### Results for crystals of space group R-3m: bulk modulus and linear thermal expansion coefficient at 300 K

Calculated values of bulk modulus and linear thermal expansion coefficient at 300 K are given for 13 crystals of space group R-3m. All calculations were carried out in UPET 0.3.1 at the PET-OMAD-S level.

| crystal | bulk modulus (GPa) | linear thermal expansion at 300 K (×10⁻⁶/K) |
|---|---|---|
| LiYTe2 | 30 | 21 |
| RbLuSe2 | 37 | 16 |
| KBiS2 | 40 | 21 |
| AgBiTe2 | 50 | 24 |
| As | 53 | 21 |
| AgBiS2 | 67 | 23 |
| GaAgO2 | 148 | 9 |
| Y2MgB6 | 150 | 8 |
| Cu | 152 | 16 |
| ZrAl2B6 | 196 | 7 |
| ZrTi2B6 | 230 | 4 |
| Ti2VB6 | 249 | 5 |
| HfTaC2 | 268 | 6 |

The highest bulk modulus in the table is found for HfTaC2 (268 GPa), the lowest for LiYTe2 (30 GPa). Crystals with a larger linear thermal expansion coefficient at 300 K tend to have a lower bulk modulus. An exception to this tendency is AgBiS2: its linear thermal expansion coefficient at 300 K is larger than that of RbLuSe2 (23 ×10⁻⁶/K against 16 ×10⁻⁶/K), yet its bulk modulus is higher (67 GPa against 37 GPa). Averaged over the 4 crystals that contain boron, the bulk modulus is 206 GPa. For the other crystals the average is 94 GPa.